Given: the mean nearest-neighbour distance, ionisation energy and electron affinity of 18 films that contain phosphorus, as calculated with PBEsol in the unnamed plane-wave code.

\begin{tabular}{lrrrrr}
\hline
crystal & crystal structure & film & mean nearest-neighbour distance (Å) & ionisation energy (eV) & electron affinity (eV) \\
\hline
GaPO4(110) & C222\_1 & 9.9 Å & 1.5936 & 8.118 & 4.189 \\
RhP2(100) & P2\_1/c & 10.6 Å & 2.2240 & 5.336 & 5.203 \\
Al2In2P3N(11-20) & P3m1 & 5.8 Å & 2.2546 & 5.420 & 4.341 \\
In3P2N(11-20) & P3m1 & 3.9 Å & 2.2736 & 5.496 & 3.855 \\
CdSiP2(110) & I-42d & 6.0 Å & 2.2800 & 5.386 & 4.823 \\
Ga5As3P2(11-20) & R3m & 3.9 Å & 2.3433 & 5.360 & 3.751 \\
Ga4SbAsP2(010) & Cm & 4.0 Å & 2.3498 & 5.258 & 3.742 \\
Al2GaIn2P5(11-20) & R3m & 6.0 Å & 2.3766 & 5.475 & 4.952 \\
GaIn3P4(010) & Cm & 4.1 Å & 2.3952 & 5.446 & 3.702 \\
Al2SbP(11-20) & P3m1 & 14.3 Å & 2.4267 & 4.753 & 4.122 \\
GaIn2AsP2(010) & Cc & 12.3 Å & 2.4286 & 5.136 & 4.134 \\
Al3In3SbAs3P2(10-10) & P31m & 6.2 Å & 2.4422 & 5.305 & 4.472 \\
InP(110) & zinc blende & 4.2 Å & 2.4821 & 5.397 & 3.682 \\
In3AsP2(010) & Imm2 & 18.9 Å & 2.5496 & 5.029 & 4.387 \\
Mg3P2(11-20) & P-3m1 & 6.2 Å & 2.5508 & 4.660 & 3.993 \\
In5Bi2P3(100) & I-4m2 & 4.4 Å & 2.5701 & 4.365 & 3.728 \\
In5Sb2P3(100) & I-4m2 & 6.5 Å & 2.6047 & 4.667 & 4.634 \\
Ba4P2O(110) & Cmce & 16.2 Å & 2.7834 & 2.570 & 1.506 \\
\hline
\end{tabular}

Of these, Ba4P2O(110) has the largest mean nearest-neighbour distance (2.7834 Å) and GaPO4(110) the smallest mean nearest-neighbour distance (1.5936 Å). As a tendency, the ionisation energy is lower where the mean nearest-neighbour distance is larger. Al2GaIn2P5(11-20) and RhP2(100) go against it. Although the mean nearest-neighbour distance of Al2GaIn2P5(11-20) (2.3766 Å) is larger than that of RhP2(100) (2.2240 Å), its ionisation energy (5.475 eV) is higher than the 5.336 eV of RhP2(100).